Computed shear modulus, elastic constant C33 and density of crystals of space group P4/mmm that contain oxygen

This record gives calculated shear modulus, elastic constant C33 and density for 12 crystals of space group P4/mmm that contain oxygen. The calculations were run in the chgnet package with CHGNet 0.3.0.

```
crystal     shear modulus (GPa)  C33 (GPa)  density (g/cm³)
SrCuO2                    52.38        131              5.6
CaCuO2                    45.97        131              4.7
CdCuO2                    35.88        182              7.3
Ba2BiSbO6                 35.26        197              7.0
CdCoO2                    37.64        200              7.1
SrFeCO2                   50.39        218              5.1
Sr2TiMnO6                 73.04        245              5.2
Sr3HfNb2O9                52.89        260              6.1
Sr2ZrMnO6                 64.59        276              5.2
Sr2HfMnO6                 69.56        292              6.4
KZr2BiO6                  55.34        305              6.0
CsGaTc2O6                 64.82        420              6.0
```

Crystals with a higher elastic constant C33 generally had a higher shear modulus as well. KZr2BiO6 and Sr2TiMnO6 went against this trend. KZr2BiO6 had the higher elastic constant C33 of the two (305 GPa against 245 GPa), yet its shear modulus was lower: 55.34 GPa against 73.04 GPa. Averaged over the 3 crystals that contain copper, the elastic constant C33 was 148 GPa. For the rest it was 268 GPa. Down the series Sr2TiMnO6 245 GPa, Sr2ZrMnO6 276 GPa, Sr2HfMnO6 292 GPa, only one element changed, and the elastic constant C33 went up with each step.